### Computed static permittivity and effective electron mass for crystals that contain oxygen

For 7 crystals that contain oxygen, the following table gives the static permittivity and effective electron mass as calculated with PBE+D3(BJ) in VASP.

```
crystal	structure	static relative permittivity	electron mass (mₑ)
Mg3CdO4	P-43m	6.7	0.286
In2BrClO2	Pmm2	8.0	0.291
MgZnH4O4	P2/m	8.4	0.384
CaCdH4O4	P2/m	8.9	0.405
ScAlO3	P3m1	11.7	0.451
CaH2O2	P-3m1	9.9	0.482
Na2SO4	Fddd	5.4	0.525
```

No crystal here goes above the static permittivity of ScAlO3, which is 11.7, or below that of Na2SO4, which is 5.4. Sorting by effective electron mass leaves the static permittivity scattered without a clear pattern.